Listed below are the lattice parameter a and elastic constant C44 of 13 crystals of space group I4/mmm. The values were calculated with the chgnet package at the CHGNet 0.3.0 level.

| crystal | a (Å) | C44 (GPa) |
|---|---|---|
| Ba2Fe2Se2OF2 | 4.2412 | 19.8 |
| Ba2Fe2H2Se2O | 4.2055 | 19.5 |
| Ba2TiO4 | 4.0538 | 33.8 |
| Ba2Fe2Se2Cl2O | 4.4255 | 16.7 |
| ZrAu2 | 3.6381 | 2.9 |
| La2CoO4 | 4.0466 | 22.6 |
| MnIn2F4 | 4.2906 | 3.8 |
| Ba2SnO4 | 4.2230 | 32.8 |
| Ba2PbO4 | 4.3817 | 27.0 |
| Bi2TeO2 | 3.9866 | 1.6 |
| Ba2HfO4 | 4.1966 | 37.4 |
| Ba2ZrO4 | 4.2521 | 34.7 |
| K2La2V3O10 | 3.9466 | 17.9 |

The lattice parameter a and the elastic constant C44 of the listed crystals do not appear to be correlated in any clear way. The elastic constant C44 increases monotonically in the series Ba2TiO4 33.8 GPa, Ba2ZrO4 34.7 GPa, Ba2HfO4 37.4 GPa, which differs only in one element taken from successive periods of the same group. Similar lattice parameters a are obtained for Ba2Fe2H2Se2O and Ba2HfO4 (4.2055 Å against 4.1966 Å), whereas their elastic constants C44 are clearly distinct (19.5 GPa against 37.4 GPa).